For 9 crystals of space group R3m, the mean nearest-neighbour distance, elastic constant C33 and elastic constant C13 were calculated with MACE-MPA-0, using MACE 0.3.16, and the results are collected in the table. The mean atomic mass in the table is not a calculated result but follows directly from the formula.

```
crystal     mean nearest-neighbour distance (Å)  C33 (GPa)  C13 (GPa)  mean atomic mass (u)
WSiC2                                      1.92        282     123.33                    59
TiVC                                       2.06        259     112.82                    37
LiFeO2                                     2.09        250       8.45                    24
Si8SnC                                     2.26        152      54.80                    36
Be3HgTe2S2                                 2.34        123      30.73                    68
In3B2Sb4P                                  2.44         95      46.71                    88
AlGaBiSb                                   2.71         88      31.24                   107
K4ZnAsP                                    2.87         34       7.35                    47
LaTlSeS                                    3.03         55      22.81                   114
```

In the elastic constant C13 column, the top value is found for WSiC2 and the bottom value for K4ZnAsP, 123.33 GPa and 7.35 GPa respectively. The elastic constant C13 and the elastic constant C33 move mostly in the same direction: a higher elastic constant C13 usually goes with a higher elastic constant C33.

In3B2Sb4P and LiFeO2 go against this tendency: In3B2Sb4P has the higher elastic constant C13 (46.71 GPa against 8.45 GPa), yet its elastic constant C33 is lower, 95 GPa against 250 GPa. Averaged over the 3 crystals that contain carbon, the elastic constant C13 is 96.98 GPa, and over the remaining ones it is 24.55 GPa.